Below, 9 films that contain tungsten with their density of states near the Fermi level and surface energy, each value calculated at the PBEsol level in VASP 6.6.1.

| crystal | crystal structure | film | DOS within 0.2 eV of the Fermi level (states/eV per atom) | surface energy (J/m²) |
|---|---|---|---|---|
| NbW(010) | Cmmm | 4.5 Å | 1.2 | 2.93 |
| TaVWSi6(110) | I4mm | 6.8 Å | 0.8 | 2.42 |
| WMo6(11-20) | R-3 | 11.7 Å | 0.7 | 3.32 |
| Ir3W(0001) | P6_3/mmc | 6.6 Å | 0.6 | 2.92 |
| WGe2(110) | I4/mmm | 7.0 Å | 0.6 | 1.90 |
| WMo3N4(11-20) | P-6m2 | 7.1 Å | 0.6 | 2.74 |
| WP2(100) | C2/m | 3.7 Å | 0.6 | 1.74 |
| VWO4(100) | Cmmm | 6.6 Å | 0.3 | 0.93 |
| ZrWTe8(110) | P422 | 18.3 Å | 0.3 | 0.27 |

Of all entries, WMo6(11-20) has the highest surface energy, at 3.32 J/m². ZrWTe8(110) has the lowest, at 0.27 J/m². As a rule, surface energy and density of states near the Fermi level go up together here: a higher surface energy mostly comes with a higher density of states near the Fermi level. Compare Ir3W(0001) with TaVWSi6(110): surface energy 2.92 J/m² against 2.42 J/m², so Ir3W(0001) has the higher surface energy. Its density of states near the Fermi level, 0.6 states/eV per atom, is still lower than the 0.8 states/eV per atom of TaVWSi6(110). NbW(010) and Ir3W(0001) have nearly the same surface energy (2.93 J/m² and 2.92 J/m²) but clearly different density of states near the Fermi level (1.2 states/eV per atom and 0.6 states/eV per atom).